Results for crystals that contain arsenic: minimum optical phonon frequency, maximum zone-centre phonon frequency without LO shift and mean nearest-neighbour distance

For 7 crystals that contain arsenic, minimum optical phonon frequency, maximum zone-centre phonon frequency without LO shift and mean nearest-neighbour distance were calculated with CHGNet 0.3.0 in the chgnet package and are given in the table. The mean atomic mass needed no calculation beyond the formula.

\begin{tabular}{lrrrr}
\hline
crystal & min. optical phonon at Γ (cm⁻¹) & max. phonon at Γ, no LO shift (cm⁻¹) & mean atomic mass (u) & mean nearest-neighbour distance (Å) \\
\hline
BAsO4 (I-4) & 170.4 & 872.8 & 24.95 & 1.5214 \\
Fe2AsO5 (I4\_1/amd) & -72.7 & 795.6 & 33.33 & 1.8372 \\
Mn2BiAsO6 (R3) & -298.7 & 614.3 & 48.98 & 1.9521 \\
Al3As2P (Imm2) & 43.9 & 317.3 & 43.63 & 2.4089 \\
GaAs (wurtzite) & 23.9 & 109.0 & 72.32 & 2.4720 \\
Ga3SbAs2 (I-4m2) & 44.0 & 149.8 & 80.13 & 2.5301 \\
AlGaSbAs (P3m1) & 38.0 & 228.0 & 73.35 & 2.5458 \\
\hline
\end{tabular}

A tendency showed between maximum zone-centre phonon frequency without LO shift and mean nearest-neighbour distance: as one rose, the other mostly fell. AlGaSbAs and GaAs did not fit the tendency. AlGaSbAs had the higher maximum zone-centre phonon frequency without LO shift, 228.0 cm⁻¹ against 109.0 cm⁻¹, and still the larger mean nearest-neighbour distance, 2.5458 Å against 2.4720 Å. A mean maximum zone-centre phonon frequency without LO shift of 760.9 cm⁻¹ was found for the 3 crystals that contain oxygen, and of 201.0 cm⁻¹ for the others. At the top of the range in maximum zone-centre phonon frequency without LO shift stood BAsO4 with 872.8 cm⁻¹, and at the bottom GaAs with 109.0 cm⁻¹.

Negative values in the phonon table stood for imaginary frequencies. Where they appeared, the structure was not stable in the form given.